### Sheets that contain selenium: energy above the bulk and band gap

Here we look at 12 sheets that contain selenium. Their energy above the bulk and band gap were calculated in CP2K 2026.2 with optB88-vdW, and the table below shows the results.

```
crystal             form  energy above the bulk (J/m²)  band gap (eV)
HfTaSe2S2   single layer                          0.46           0.00
HfPtSe2S2       2 layers                          0.46           0.27
BiSbTe2Se   single layer                          0.36           0.79
Mo2SeS3     single layer                          0.43           1.55
PtSe2           3 layers                          0.45           0.18
GaIn3Se4        2 layers                          0.33           0.82
NbSnSe4     single layer                          0.42           0.00
W2SeS3          2 layers                          0.48           1.14
Al2SeS          2 layers                          0.34           1.74
HfWSe4      single layer                          0.41           0.00
TiSe2           5 layers                          0.43           0.00
ZrHfTe2Se2      2 layers                          0.37           0.00
```

For this set of crystals, the energy above the bulk neither rises nor falls in any recognisable way with the band gap. The 4 crystals that contain hafnium have a mean band gap of 0.07 eV, while the others average 0.78 eV.